### Calculated volume per atom and band gap of crystals that contain strontium

Listed below are 11 crystals that contain strontium with their volume per atom and band gap. All values were computed with vdW-DF-C09 using SIESTA.

```
crystal	volume per atom (Å³)	band gap (eV)
SrReO3 (P6_3mc)	13.9	0.0
SrB6 (Pm-3m)	10.7	0.0
SrHgBr3 (R3c)	33.9	0.0
Sr2MgWS6 (I4/m)	21.6	0.0
Sr2MgWSe6 (I4/m)	25.0	0.0
Sr2Ca2GeSn (Pmn2_1)	31.7	0.3
SrCaGe (Pnma)	29.7	0.4
Sr2ZnN2 (I4/mmm)	18.4	0.7
SrTe (rock salt)	35.9	1.9
Sr2MgWO6 (I4/m)	12.4	3.0
SrF2 (fluorite)	16.2	6.8
```

- Of all entries, SrTe has the largest volume per atom, at 35.9 Å³. SrB6 has the smallest, at 10.7 Å³.
- Sorting by band gap gives no consistent order in volume per atom.
- In the series Sr2MgWO6 12.4 Å³, Sr2MgWS6 21.6 Å³, Sr2MgWSe6 25.0 Å³, only one element changes, moving down its group, and the volume per atom increases each time.